**Calculated density of states near the Fermi level and formation energy of crystals of two elements**

Here we look at 10 crystals of two elements. Their density of states near the Fermi level and formation energy were calculated in the unnamed plane-wave code with PBEsol, and the table below shows the results.

```
crystal	structure	DOS within 0.2 eV of the Fermi level (states/eV per atom)	formation energy (eV/atom)
FeCo8	I4/mmm	1.0	0.021
NiAs	zinc blende	0.8	0.076
NiAg3	P-6m2	0.6	0.167
NbMo3	P4/mmm	0.5	-0.085
SrAl2	cubic Laves	0.5	-0.280
GaMo3	Pm-3n	0.4	-0.197
Pt2W	Cmcm	0.4	-0.368
Ge5Pb3	R3m	0.4	0.203
In3Pd2	P-3m1	0.3	-0.500
Si7C	R3m	0.1	0.225
```

The density of states near the Fermi level and the formation energy do not appear to be related in any clear way for these crystals. The density of states near the Fermi level ranges from 0.1 states/eV per atom for Si7C up to 1.0 states/eV per atom for FeCo8.